### Computed density and volume per atom of crystals of three elements

The table holds calculated density and volume per atom. It covers 9 crystals of three elements. The method is HISS, and the program is the unnamed code. The mean atomic mass follows directly from the formula of each crystal.

| crystal | density (g/cm³) | mean atomic mass (u) | volume per atom (Å³) |
|---|---|---|---|
| ScAl3N4 (Amm2) | 3.2 | 23 | 11.633 |
| Ti2VC3 (Immm) | 5.4 | 30 | 9.377 |
| Ti5Al2C3 (R-3m) | 4.3 | 33 | 12.841 |
| MgZnS2 (P3m1) | 3.0 | 38 | 21.042 |
| NiCuO2 (I4_122) | 6.3 | 39 | 10.130 |
| LiNi2Ge (Heusler) | 7.5 | 49 | 10.885 |
| Nb2V3Mo (R-3m) | 7.9 | 72 | 15.240 |
| LaPbO (P4/nmm) | 8.3 | 121 | 24.057 |
| Lu3Sb2S (P-3m1) | 8.8 | 133 | 25.114 |

The densities mostly follow the mean atomic masses. A crystal with a higher mean atomic mass usually has a higher density. MgZnS2 and Ti2VC3 are one exception to this. The mean atomic mass of MgZnS2 is higher (38 u against 30 u). Its density is lower (3.0 g/cm³ against 5.4 g/cm³). Compared with Ti2VC3, the crystal MgZnS2 has heavier atoms and a lower density. More room per atom explains this. The volumes per atom are 21.042 Å³ for MgZnS2 and 9.377 Å³ for Ti2VC3. The density ranges from 3.0 g/cm³ for MgZnS2 to 8.8 g/cm³ for Lu3Sb2S.